### Calculated gap between filled and empty levels, outward shift of the neighbours and defect formation energy of fluorine vacancies

The table lists the gap between filled and empty levels, outward shift of the neighbours and defect formation energy of 16 fluorine vacancies. All values were calculated with PBEsol in Quantum ESPRESSO 7.5.

| crystal | crystal structure | defect | gap between filled and empty levels (eV) | mean outward shift of neighbours (Å) | defect formation energy (eV) |
|---|---|---|---|---|---|
| K2GeF6 | P-3m1 | F vacancy, cell of 26 atoms | 0.79 | -0.1 | 4.9 |
| CaF2 | Pnma | F vacancy (3-fold site), cell of 23 atoms | 0.85 | 0.0 | 6.6 |
| CaCdF4 | R-3m | F vacancy (next to 3 Ca and 1 Cd), cell of 23 atoms | 0.00 | 0.1 | 5.2 |
| AlF3 | R-3c | F vacancy, cell of 31 atoms | 1.24 | 0.0 | 6.8 |
| Rb4TiPtF12 | P-3m1 | F vacancy (5-fold site), cell of 35 atoms | 0.94 | 0.1 | 3.5 |
| CsBrF4 | Immm | F vacancy (site 1 of 3), cell of 23 atoms | 0.95 | -0.1 | 2.6 |
| Na4LiF5 | R-3m | F vacancy (site 2 of 3), cell of 29 atoms | 0.00 | 0.1 | 6.5 |
| Li4NF | I4_1/a | F vacancy, cell of 23 atoms | 0.00 | 0.0 | 6.2 |
| CsKF2 | P4/mmm | F vacancy (next to 4 Cs and 2 K), cell of 31 atoms | 0.00 | 0.1 | 6.0 |
| BaPbF6 | R-3m | F vacancy, +1.6% biaxial strain in the (0001) plane, cell of 23 atoms | 0.20 | 0.0 | 2.8 |
| Pb2BrClF2 | P4mm | F vacancy, cell of 23 atoms | 0.03 | 0.0 | 4.8 |
| LaOF | P4/nmm | F vacancy, cell of 23 atoms | 0.67 | 0.0 | 6.4 |
| Ba3CdF8 | Pm | F vacancy (site 6 of 8), cell of 23 atoms | 0.00 | -0.2 | 5.6 |
| BaLiF3 | cubic perovskite | F vacancy, cell of 39 atoms | 0.65 | 0.1 | 6.5 |
| LiF | I4/mmm | F vacancy, −1.6% biaxial strain in the (001) plane, cell of 31 atoms | 1.61 | 0.0 | 7.0 |
| CsF | rock salt | F vacancy, cell of 31 atoms | 0.12 | 0.1 | 6.0 |

In this table, the outward shift of the neighbours and the defect formation energy show no clear relation. The defect formation energy ranges from 2.6 eV for the F vacancy in CsBrF4 to 7.0 eV for the F vacancy in LiF. Each defect is neutral. Its energy is given for atoms exchanged with the pure elements.